For 9 crystals that contain antimony we calculated the density of states near the Fermi level and formation energy with PBEsol, using Quantum ESPRESSO. The results are collected in the table below. The mean atomic mass given in the table is derived from the composition alone and is not a result of the calculations.

```
crystal,structure,DOS within 0.2 eV of the Fermi level (states/eV per atom),mean atomic mass (u),formation energy (eV/atom)
Ni3Pt3Sb2,P-4m2,0.9,125.6,-0.147
Sb3Se2,P-42_1m,0.4,104.6,0.066
Rh4SbAs,R-3m,0.4,101.4,-0.342
Ni3Sn2Sb2,C2/m,0.4,93.9,-0.235
CuRhSbAs,P3m1,0.6,90.8,-0.184
GaSb3As3P,Pmm2,0.2,86.3,0.012
Ga5Sb4N,Imm2,0.1,85.0,-0.030
GaInSbN,Pmm2,0.3,80.1,0.064
Mg4AlSb,R-3m,0.2,41.0,-0.098
```

At 0.9 states/eV per atom, the density of states near the Fermi level of Ni3Pt3Sb2 is the highest in the set. The lowest value, 0.1 states/eV per atom, belongs to Ga5Sb4N. In general, the mean atomic mass tends to be higher where the density of states near the Fermi level is higher. This tendency is not without exceptions. CuRhSbAs has a higher density of states near the Fermi level than Sb3Se2 (0.6 states/eV per atom against 0.4 states/eV per atom), yet its mean atomic mass is lower (90.8 u against 104.6 u). Averaged over the 3 crystals that contain gallium, the density of states near the Fermi level is 0.2 states/eV per atom. For the other crystals the mean is 0.5 states/eV per atom.